### Effective electron mass, minimum direct gap and mean nearest-neighbour distance of crystals that contain phosphorus

Below are 10 crystals that contain phosphorus. For each one the table gives the effective electron mass, minimum direct gap and mean nearest-neighbour distance, as calculated with optB86b-vdW in VASP 6.6.1.

```
crystal,electron mass (mₑ),minimum direct gap (eV),mean nearest-neighbour distance (Å)
MgSiAsP (I2_12_12_1),0.35,1.2,2.37
GeSnP2 (R3m),0.33,0.9,2.42
Be2SiSnP4 (I-4),0.32,1.3,2.23
Li6AsP (P-6m2),0.29,2.1,2.49
AlBSbP (P3m1),0.27,1.1,2.17
InBPN (P-6m2),0.25,0.9,1.98
GaBPN (P-6m2),0.24,0.9,1.85
AlBPN (P-6m2),0.22,0.8,1.83
B2PN (P-6m2),0.12,0.5,1.69
InP (zinc blende),0.04,0.5,2.56
```

A larger minimum direct gap mostly comes with a larger effective electron mass in this table, though not in every case. Exceptions exist. Take Li6AsP: its minimum direct gap, 2.1 eV, is larger than that of MgSiAsP, 1.2 eV. Yet its effective electron mass, 0.29 mₑ, is smaller than that of MgSiAsP, 0.35 mₑ.